## Elastic constant C44, bulk modulus and mean nearest-neighbour distance of crystals of space group R-3m

Here are elastic constant C44, bulk modulus and mean nearest-neighbour distance for 11 crystals of space group R-3m. Every value was calculated with PET-OMat-S, using UPET. These results say nothing about whether all the crystals can be made, and some of them exist only on paper.

\begin{tabular}{lrrr}
\hline
crystal & C44 (GPa) & bulk modulus (GPa) & mean nearest-neighbour distance (Å) \\
\hline
Li4PCl & 9.6 & 23 & 2.45 \\
Li4InAgPb2 & 12.4 & 34 & 2.88 \\
Pb5Se4S & 36.9 & 45 & 3.08 \\
Y4InAgHg2 & 19.8 & 59 & 3.18 \\
Al2In2CoAu & 37.9 & 71 & 2.55 \\
TiNiSi4 & 88.8 & 121 & 2.38 \\
Sc3InN4 & 98.6 & 184 & 2.27 \\
Co2Ni2Pt & 83.7 & 194 & 2.48 \\
Ti7CN6 & 172.2 & 270 & 2.13 \\
FeW3 & 110.8 & 280 & 2.70 \\
VMoC2 & 203.0 & 288 & 2.12 \\
\hline
\end{tabular}

The largest mean nearest-neighbour distance in the table belongs to Y4InAgHg2 at 3.18 Å, and the smallest to VMoC2 at 2.12 Å. Crystals with a higher elastic constant C44 mostly have a smaller mean nearest-neighbour distance, though not in every case. An exception shows up with Pb5Se4S, whose elastic constant C44 of 36.9 GPa is higher than that of Li4PCl (9.6 GPa). Its mean nearest-neighbour distance, 3.08 Å, is nonetheless larger than the 2.45 Å of Li4PCl.